Table of band gap and shear modulus for crystals that contain platinum

For 7 crystals that contain platinum, band gap and shear modulus were computed with PBEsol, using VASP 6.6.1, and are collected below.

```
crystal      structure  band gap (eV)  shear modulus (GPa)
Cs2PtBr6         Fm-3m           1.25                 6.59
Cs2PtC2          P-3m1           1.13                15.95
TaInPt    half-Heusler           1.01                70.80
ZrPtSn    half-Heusler           1.00                69.02
TiPt3       Cu3Au type           0.00               125.79
Pt2WMo          P4/mmm           0.00               160.59
CaPt2      cubic Laves           0.00                67.66
```

As a rule, though with exceptions, the band gap is smaller in crystals whose shear modulus is higher. Compared with CaPt2, TaInPt has a higher shear modulus, 70.80 GPa against 67.66 GPa, and nevertheless a larger band gap, 1.01 eV against 0.00 eV.